### Computed densities of crystals of space group Imm2

Tabulated are calculated densities (r2SCAN, VASP 6.6.1) for 9 crystals of space group Imm2. Mean atomic masses are taken from the formulas rather than computed.

| crystal | mean atomic mass (u) | density (g/cm³) |
|---|---|---|
| TiTaCo2Ru2 | 91 | 11.092 |
| ZnCdHgSe3 | 103 | 6.317 |
| Sc2Al2InN5 | 33 | 5.208 |
| SiGe2Sn3 | 88 | 5.186 |
| SiSn2 | 89 | 4.958 |
| Al2InAs2N | 55 | 4.687 |
| Al2InSbAs2 | 73 | 4.571 |
| Al3Sb2N | 56 | 4.420 |
| BaSi6N8 | 28 | 3.864 |

Where the density is higher, the mean atomic mass is usually higher too. The trend does not hold for Sc2Al2InN5 and Al2InSbAs2: with a higher density (5.208 g/cm³ against 4.571 g/cm³), Sc2Al2InN5 has a lower mean atomic mass (33 u against 73 u). Al2InSbAs2 has heavier atoms than Sc2Al2InN5, yet a lower density. The reason is its volume per atom of 26.662 Å³, compared with 10.480 Å³.